Table of volume per atom, shear modulus and formation energy for crystals that contain indium

For 12 crystals that contain indium, the volume per atom, shear modulus and formation energy were calculated with PET-MAD-S 1.6 using UPET. The results are collected in the following table.

```
crystal       structure  volume per atom (Å³)  shear modulus (GPa)  formation energy (eV/atom)
Ca2InAg            Amm2                  28.5                18.68                      -0.411
In7CCl12            R-3                  26.1                 9.05                      -0.878
Ga3In4As7            C2                  25.9                31.39                      -0.393
Ga6In2BiAs6P       Imm2                  24.9                34.50                      -0.341
In5Ag2             C2/m                  22.5                 4.78                       0.023
AlInCu2SeS3          P1                  20.5                26.73                      -0.778
In6AsN5              Cm                  17.3                43.92                      -0.045
Ti4InGeC2         P-6m2                  14.2                94.13                      -0.872
InBPN               R3m                  13.8                59.76                      -0.279
ScAl3In4N8           Cm                  13.3                72.81                      -0.847
ScAl4InN6            Cm                  11.7                96.04                      -1.427
Sc6InN7            Immm                  11.5               150.78                      -1.895
```

Ordering the crystals by volume per atom shows that the shear modulus mostly runs the other way. Those with a larger volume per atom usually have a lower shear modulus. A counterexample is provided by Ca2InAg and In5Ag2. The former has the larger volume per atom, 28.5 Å³ as opposed to 22.5 Å³, but the higher shear modulus, 18.68 GPa as opposed to 4.78 GPa. Another case of this kind concerns Ga6In2BiAs6P and AlInCu2SeS3. The volume per atom of Ga6In2BiAs6P, at 24.9 Å³, is larger than the 20.5 Å³ found for AlInCu2SeS3. Nevertheless, its shear modulus is higher, with 34.50 GPa compared with 26.73 GPa. The volume per atom ranges from 11.5 Å³ for Sc6InN7 to 28.5 Å³ for Ca2InAg. Averaged over the 5 crystals that contain nitrogen, the volume per atom is 13.5 Å³. The average for the other crystals is 23.2 Å³.